## A survey of net spin moment per atom, volume per atom and formation energy in crystals that contain nickel

The table summarizes PBEsol results from the unnamed code for the net spin moment per atom, volume per atom and formation energy of 11 crystals that contain nickel. Unlike the other columns, the mean atomic mass comes from the formula alone rather than from the calculations.

| crystal | net moment per atom (μB) | volume per atom (Å³) | mean atomic mass (u) | formation energy (eV/atom) |
|---|---|---|---|---|
| NiAuF6 (P-3) | 0.134 | 12.923 | 46 | -1.22 |
| Co2Ni2PdPt (P3m1) | 0.925 | 12.181 | 89 | 0.05 |
| MnFe3Ni5Pt3 (Pmmm) | 1.389 | 12.138 | 92 | -0.12 |
| Mn2FeNi3 (P4mm) | 0.902 | 10.479 | 57 | 0.03 |
| Ni8CO (P4/mmm) | 0.232 | 10.105 | 50 | 0.05 |
| Fe7Ni3Rh4 (Pm) | 1.453 | 11.781 | 70 | 0.00 |
| MnFeNi2Pt4 (I4/mmm) | 1.178 | 13.281 | 126 | -0.24 |
| MnFeNi3Pd3 (Pmmm) | 1.216 | 12.533 | 76 | -0.09 |
| MnCo2Ni6Pd3 (Pm) | 1.013 | 11.766 | 70 | 0.02 |
| Al4CoNi3 (P4/mmm) | 0.072 | 11.632 | 43 | -0.65 |
| Co3Ni4Pt (P2/m) | 1.006 | 11.062 | 76 | -0.03 |

The largest net spin moment per atom in the table belongs to Fe7Ni3Rh4 (1.453 μB), and the smallest to Al4CoNi3 (0.072 μB). The mean atomic mass and the net spin moment per atom tend to rise together, with a higher mean atomic mass generally accompanied by a larger net spin moment per atom. Co2Ni2PdPt does not fit this tendency: its mean atomic mass is higher than that of Fe7Ni3Rh4 (89 u against 70 u), yet its net spin moment per atom is smaller (0.925 μB against 1.453 μB). The 5 crystals that contain iron have a mean net spin moment per atom of 1.228 μB, compared with 0.564 μB for the rest.